# Computed volume per atom and band gap for crystals that contain sulfur

This table covers 9 crystals that contain sulfur. It shows the volume per atom and band gap of each. The values were computed with LDA, using GPAW.

| crystal | structure | volume per atom (Å³) | band gap (eV) |
|---|---|---|---|
| In2TeS | Ama2 | 26.35 | 0.000 |
| Pb2SeS | R-3m | 26.13 | 0.000 |
| SnS2 | P6_3mc | 21.62 | 0.847 |
| SnS2 | CdI2 type | 21.58 | 1.030 |
| ZrHfSn2S8 | P3m1 | 21.46 | 0.752 |
| YNbSiGeS8 | I-4m2 | 20.94 | 0.523 |
| BaTiSO2 | P4/mmm | 15.45 | 0.406 |
| TiPbSO2 | P4/mmm | 14.69 | 0.000 |
| BS | NiAs type | 10.29 | 0.000 |

In this table, the band gap and the volume per atom show no clear relation. The volume per atom ranges from 10.29 Å³ to 26.35 Å³. The low end is BS. The high end is In2TeS.